# Results: ionisation energy and electron affinity of films that contain oxygen

This section reports the ionisation energy and electron affinity of 9 films that contain oxygen. The values were calculated with SIESTA, using LDA. All structures were relaxed beforehand with PBEsol, and these geometries were kept for the present calculations.

```
crystal          crystal structure    film  ionisation energy (eV)  electron affinity (eV)
WO3(100)                    P4/ncc  13.2 Å                     8.7                   7.701
AuBiO3(010)                   Ama2  13.2 Å                     5.7                   4.992
TiGeO4(001)                 I4_1/a  10.2 Å                     7.4                   4.905
NbAlO4(010)                   Pnc2  11.5 Å                     7.4                   4.564
Al2O3(001)                    C2/m  21.9 Å                     7.0                   4.105
ScZnGaO4(11-20)                R3m   6.5 Å                     6.4                   3.601
LiMoO2(11-20)                 R-3m   5.5 Å                     3.4                   3.227
Y2Hf2O7(010)                  C2/m   9.4 Å                     5.8                   2.258
Ba2ZnO3(001)                  C2/c  18.7 Å                     3.8                   1.284
```

The electron affinities range from 1.284 eV for Ba2ZnO3(001) to 7.701 eV for WO3(100). The electron affinities roughly follow the ionisation energies, with the larger electron affinities found mostly among the crystals of higher ionisation energy. This does not hold for Al2O3(001) compared with AuBiO3(010). With a higher ionisation energy, 7.0 eV versus 5.7 eV, Al2O3(001) nonetheless has a smaller electron affinity, 4.105 eV versus 4.992 eV.